The table holds 19 silver vacancies. It lists their defect formation energy, outward shift of the neighbours and maximum shift of a host atom. UPET 0.3.1 was used to compute these with PET-OMat-S.

| crystal | crystal structure | defect | defect formation energy (eV) | mean outward shift of neighbours (Å) | max. shift of a host atom (Å) |
|---|---|---|---|---|---|
| AlAgO2 | P6_3/mmc | Ag vacancy, cell of 31 atoms | 0.799 | 0.0 | 0.043 |
| InAgO2 | R-3m | Ag vacancy, cell of 27 atoms | 1.242 | 0.0 | 0.058 |
| CaAg | CsCl type | Ag vacancy, cell of 31 atoms | 0.107 | 0.0 | 0.010 |
| LiTa2AgO6 | R3 | Ag vacancy, cell of 39 atoms | −0.171 | 0.0 | 0.056 |
| Li4InAg2Bi | R3m | Ag vacancy (next to 1 Bi, 3 In and 10 Li), cell of 31 atoms | 0.910 | 0.0 | 0.139 |
| NaAg2 | cubic Laves | Ag vacancy, cell of 23 atoms | 0.702 | 0.0 | 0.024 |
| AlAg | P3m1 | Ag vacancy (site 1 of 4), cell of 31 atoms | 0.772 | 0.0 | 0.047 |
| AgI | I-4m2 | Ag vacancy, +3% biaxial strain in the (001) plane, cell of 31 atoms | 0.276 | 0.0 | 0.088 |
| Ag3Sb | Pmmn | Ag vacancy (site 1 of 2), cell of 31 atoms | 0.091 | 0.0 | 0.087 |
| Ti6AgAu | Fm-3m | Ag vacancy, cell of 31 atoms | 2.106 | 0.0 | 0.029 |
| InAg3 | P-3m1 | Ag vacancy (next to 9 Ag and 3 In), cell of 35 atoms | 0.651 | 0.0 | 0.093 |
| LiAg | P3m1 | Ag vacancy (site 2 of 2), cell of 35 atoms | 0.835 | 0.0 | 0.061 |
| TiAl2Ag | P4/mmm | Ag vacancy, cell of 31 atoms | 0.513 | 0.0 | 0.063 |
| AlAg3 | Cu3Au type | Ag vacancy, cell of 31 atoms | 0.567 | −0.1 | 0.087 |
| Li2AgSn | Heusler | Ag vacancy, cell of 31 atoms | 0.636 | −0.1 | 0.076 |
| LiAlAg2 | Heusler | Ag vacancy, cell of 31 atoms | 0.928 | −0.1 | 0.149 |
| In2CuAgS4 | I-4 | Ag vacancy, cell of 31 atoms | 0.573 | −0.1 | 0.125 |
| AgSn2 | fluorite | Ag vacancy, cell of 23 atoms | 0.316 | −0.2 | 0.172 |
| Cu3Ag2Se4 | P-43m | Ag vacancy (site 2 of 2), cell of 35 atoms | 0.055 | −0.3 | 0.273 |

The defect formation energy ranges from −0.171 eV to 2.106 eV. The low end is the Ag vacancy in LiTa2AgO6. The high end is the Ag vacancy in Ti6AgAu. The outward shift of the neighbours and the defect formation energy seem unrelated in this set.

The defect energies use the pure elements as the source and sink of atoms. The defects are neutral.